Below are 10 point defects in crystals that contain tin with their gap between filled and empty levels and maximum atomic spin moment, all calculated with PBE using Quantum ESPRESSO.

| crystal | crystal structure | defect | gap between filled and empty levels (eV) | max. spin moment of an atom (μB) |
|---|---|---|---|---|
| InCo3SnS2 | R-3m | Bi-doped, cell of 28 atoms | 0.000 | 0.120 |
| SnSiO4 | P2_1 | Si vacancy, cell of 23 atoms | 0.987 | 0.827 |
| SnPS3 | – | Ga-doped, sheet, cell of 30 atoms | 0.107 | 0.253 |
| Si3SnO8 | C2/m | 12.5% N | 0.892 | 0.631 |
| La2SnPbO6 | R-3 | In-doped, cell of 40 atoms | 0.192 | 0.194 |
| Mg2SiSnN4 | I-4 | Ga-doped, cell of 32 atoms | 0.000 | 0.072 |
| CaLa2SnO6 | R-3 | Bi-doped, cell of 40 atoms | 0.000 | 0.122 |
| SiGeSnN4 | Pm | V-doped, cell of 28 atoms | 0.030 | 0.666 |
| MgSnN2 | P3m1 | Mg vacancy, −2% biaxial strain in the (0001) plane, cell of 35 atoms | 0.000 | 0.435 |
| Zn2HgSn3P6 | P-4m2 | Sn vacancy (site 2 of 2), cell of 23 atoms | 0.000 | 0.001 |

The mean gap between filled and empty levels is 0.518 eV among the 4 crystals that contain oxygen and 0.023 eV among the rest. As a tendency, the gap between filled and empty levels is larger where the maximum atomic spin moment is larger. V-doped SiGeSnN4 breaks this tendency: its maximum atomic spin moment is larger than that of In-doped La2SnPbO6 (0.666 μB against 0.194 μB), yet its gap between filled and empty levels is smaller (0.030 eV against 0.192 eV).